Using PBE in VASP, we obtained the mean nearest-neighbour distance, surface energy and work function of 8 films that contain iridium. The table shows them.

| crystal | crystal structure | film | mean nearest-neighbour distance (Å) | surface energy (J/m²) | work function (eV) |
|---|---|---|---|---|---|
| NiIrSiGe(100) | Pmn2_1 | 3.5 Å | 2.3214 | 1.3 | 4.67 |
| Ir2P(111) | antifluorite | 19.4 Å | 2.4056 | 1.8 | 5.00 |
| NiPd2IrGe2(001) | P-4m2 | 19.3 Å | 2.4847 | 1.2 | 4.67 |
| Al4CuIr(100) | I422 | 12.2 Å | 2.5095 | 1.5 | 4.25 |
| LaIr2As2(100) | P4/nmm | 4.3 Å | 2.5501 | 0.9 | 4.02 |
| IrMo(001) | Pmma | 9.7 Å | 2.7053 | 2.4 | 5.04 |
| HfIr3(111) | Cu3Au type | 6.9 Å | 2.7432 | 2.5 | 4.88 |
| ZrIr3(111) | Cu3Au type | 6.9 Å | 2.7524 | 2.4 | 4.82 |

In most cases, a higher surface energy goes with a larger work function. An exception is Al4CuIr(100). Its surface energy of 1.5 J/m² is higher than the 1.2 J/m² of NiPd2IrGe2(001). Its work function of 4.25 eV is smaller than the 4.67 eV of NiPd2IrGe2(001). The surface energy is highest for HfIr3(111), at 2.5 J/m², and lowest for LaIr2As2(100), at 0.9 J/m².